### Table of formation energy and band gap for crystals that contain zirconium

The formation energy and band gap given here for 9 crystals that contain zirconium are calculated values, obtained with WC in SIESTA.

```
crystal	structure	formation energy (eV/atom)	band gap (eV)
Ba2ZrTiO6	Fm-3m	-3.4631	2.293
BaZrB2O6	R-3	-3.0513	4.277
ZrWO5	I4mm	-2.6500	1.263
Zr2TiPb3O9	Pm	-2.5703	2.300
Zr2TiN3	P-3m1	-2.1600	0.000
Zr2TiNb2N5	R-3m	-1.8716	0.000
Zr2HfNb2N5	R3m	-1.8635	0.000
Zr5C2N3	P-6m2	-1.1722	0.000
ZrCoBi	half-Heusler	-0.3968	1.033
```

Crystals that contain oxygen, 4 in number, average 2.533 eV in band gap, while the remaining crystals average 0.207 eV. Crystals with a higher formation energy tend to have a smaller band gap. An exception is formed by ZrCoBi and Zr2TiN3: ZrCoBi has the higher formation energy (-0.3968 eV/atom against -2.1600 eV/atom), yet its band gap is larger (1.033 eV against 0.000 eV).